This table lists the basal-plane thermal expansion coefficient at 300 K, elastic constant C44 and refractive index of 12 crystals of two elements, calculated with PBEsol in VASP.

| crystal | structure | basal-plane thermal expansion coefficient at 300 K (×10⁻⁶/K) | C44 (GPa) | long-wavelength refractive index |
|---|---|---|---|---|
| SiS2 | P3_221 | 19 | 26.6 | 2.5 |
| ZnS | P6_3mc | 7 | 29.4 | 2.5 |
| InF3 | R-3c | 44 | 37.5 | 1.5 |
| LiO | P6_3/mmc | 26 | 39.0 | 1.8 |
| AlF3 | R-3c | 29 | 74.0 | 1.4 |
| Al4C3 | R-3m | 5 | 105.3 | 2.8 |
| AlN | wurtzite | 3 | 111.7 | 2.1 |
| BP | wurtzite | 3 | 133.9 | 3.0 |
| GeO2 | rutile | 7 | 142.2 | 2.1 |
| SiC | wurtzite | 2 | 150.0 | 2.7 |
| CO2 | I-42d | 5 | 166.9 | 1.8 |
| SiO2 | rutile | 5 | 241.6 | 1.9 |

Values of the basal-plane thermal expansion coefficient at 300 K lie between 2 ×10⁻⁶/K, for SiC, and 44 ×10⁻⁶/K, for InF3. The refractive index and the basal-plane thermal expansion coefficient at 300 K broadly move in opposite directions: where the refractive index is higher, the basal-plane thermal expansion coefficient at 300 K is usually smaller. The tendency does not hold for SiS2 and CO2. Although the refractive index of SiS2 is higher (2.5 compared with 1.8), its basal-plane thermal expansion coefficient at 300 K, 19 ×10⁻⁶/K, is larger than that of CO2, 5 ×10⁻⁶/K.